## Calculated density, mean nearest-neighbour distance and formation energy for crystals that contain platinum

The table lists the density, mean nearest-neighbour distance and formation energy of 8 crystals that contain platinum, calculated with PET-OMat-S in UPET 0.3.1.

```
crystal,structure,density (g/cm³),mean nearest-neighbour distance (Å),formation energy (eV/atom)
PtRu,Pmn2_1,16.7,2.659,0.04
In2Pt10AsP,Pmmm,16.4,2.580,-0.39
EuPt3,Fm-3m,16.2,2.904,-0.36
TaCuAgPt,Pmmm,14.0,2.751,0.01
Pt2SiGe,Pmn2_1,12.7,2.482,-0.56
V3PtSi4,Pm,7.0,2.439,-0.32
CoPtRuSi6,I4mm,6.5,2.378,-0.41
Cs2PtI6,Fm-3m,5.0,3.035,-0.97
```

The highest formation energy in the table was found for PtRu, at 0.04 eV/atom, and the lowest for Cs2PtI6, at −0.97 eV/atom. Across the table, the formation energy and the density mostly increased together. Against this tendency, the formation energy of TaCuAgPt (0.01 eV/atom) exceeded that of In2Pt10AsP (−0.39 eV/atom), while the density of TaCuAgPt, at 14.0 g/cm³, was lower than that of In2Pt10AsP, at 16.4 g/cm³.